For 10 point defects in crystals that contain indium we calculated the maximum shift of a host atom and density of states near the Fermi level with PBEsol, using VASP 6.6.1. The results are collected in the table below.

```
crystal	crystal structure	defect	max. shift of a host atom (Å)	DOS within 0.4 eV of the Fermi level (states/eV per atom)
Mg4InSb	R-3m	Mg-on-In antisite, cell of 24 atoms	0.03	0.3
GaIn2Sb3	P3m1	Sb-on-In antisite (site 1 of 2), +2% biaxial strain in the (0001) plane, cell of 24 atoms	0.13	0.2
LuMgGa3In3	P-4m2	Mg-on-Lu antisite, cell of 32 atoms	0.06	0.4
GaInAsN	P3m1	In-on-Ga antisite, cell of 36 atoms	0.22	0.3
LiInO	P4/mmm	O vacancy, cell of 23 atoms	0.20	0.2
In2AuSb2	P-1	Sb-on-Au antisite, cell of 30 atoms	0.40	0.4
InBSbN	R3m	Sb-on-In antisite, cell of 28 atoms	0.23	0.2
InP	rock salt	In-on-P antisite, cell of 32 atoms	0.18	0.4
NbIn3N4	Pm-3m	Nb-on-In antisite, cell of 32 atoms	0.31	0.3
LiTa2InN4	I-4m2	Ta-on-Li antisite, cell of 32 atoms	0.14	0.2
```

The density of states near the Fermi level and the maximum shift of a host atom of these crystals do not follow each other in any clear way.